Listed here are the minimum optical phonon frequency, volume per atom and band gap of 8 crystals that contain lithium, each value calculated with PBE+D3 in CP2K.

<table>
<tr><th>crystal</th><th>structure</th><th>min. optical phonon at Γ (cm⁻¹)</th><th>volume per atom (Å³)</th><th>band gap (eV)</th></tr>
<tr><td>LiF</td><td>wurtzite</td><td>144</td><td>10.0</td><td>7.7</td></tr>
<tr><td>LiCl</td><td>wurtzite</td><td>72</td><td>20.1</td><td>6.0</td></tr>
<tr><td>LiBr</td><td>wurtzite</td><td>43</td><td>24.2</td><td>4.9</td></tr>
<tr><td>CaLi4Se2I2</td><td>P4/mmm</td><td>33</td><td>26.0</td><td>2.5</td></tr>
<tr><td>Cs2LiInBr6</td><td>Fm-3m</td><td>35</td><td>33.8</td><td>1.4</td></tr>
<tr><td>LiIn2AgSe4</td><td>I-4</td><td>37</td><td>26.9</td><td>0.8</td></tr>
<tr><td>Li3Sb</td><td>Fm-3m</td><td>187</td><td>16.6</td><td>0.7</td></tr>
<tr><td>LiSbSe2</td><td>R-3m</td><td>50</td><td>23.1</td><td>0.6</td></tr>
</table>

In this table the highest minimum optical phonon frequency belongs to Li3Sb, with 187 cm⁻¹, and the lowest minimum optical phonon frequency to CaLi4Se2I2, with 33 cm⁻¹. The volume per atom and the minimum optical phonon frequency tend to move in opposite directions, with some exceptions.

I note Cs2LiInBr6 and CaLi4Se2I2 as one departure from the rule. The volume per atom of Cs2LiInBr6 (33.8 Å³) is larger than that of CaLi4Se2I2 (26.0 Å³), and still its minimum optical phonon frequency, 35 cm⁻¹, is higher than 33 cm⁻¹. Separating out the 3 crystals that contain selenium gives a mean minimum optical phonon frequency of 40 cm⁻¹ for them and 96 cm⁻¹ for the rest. For LiF 144 cm⁻¹, LiCl 72 cm⁻¹, LiBr 43 cm⁻¹, I find the minimum optical phonon frequency falling with each step down the group.